Here you will find calculated values of the band gap, formation energy and density of states near the Fermi level for 7 crystals of space group P2_1/m. The calculations were done with PBE+D3(BJ) in GPAW. Unlike the other columns, the mean atomic mass was not calculated but taken from the formula of each crystal.

| crystal | band gap (eV) | formation energy (eV/atom) | DOS within 0.2 eV of the Fermi level (states/eV per atom) | mean atomic mass (u) |
|---|---|---|---|---|
| NbFeTe3 | 0.00 | -0.298 | 0.484 | 106.31 |
| TaSeS | 0.00 | -0.973 | 0.474 | 97.33 |
| SbP2 | 0.00 | 0.135 | 0.382 | 61.24 |
| HfTe3 | 0.00 | -0.653 | 0.331 | 140.32 |
| TiSeS | 0.00 | -1.276 | 0.246 | 52.97 |
| ZrSe3 | 0.00 | -1.093 | 0.104 | 82.03 |
| HfTeS2 | 0.00 | -1.188 | 0.070 | 92.55 |

- The highest formation energy in the table belongs to SbP2, at 0.135 eV/atom. The lowest belongs to TiSeS, at -1.276 eV/atom.
- As a general tendency, the density of states near the Fermi level is higher where the formation energy is higher.
- Compare SbP2 with NbFeTe3. Although SbP2 has the higher formation energy (0.135 eV/atom, against -0.298 eV/atom for NbFeTe3), its density of states near the Fermi level of 0.382 states/eV per atom is lower than the 0.484 states/eV per atom of NbFeTe3.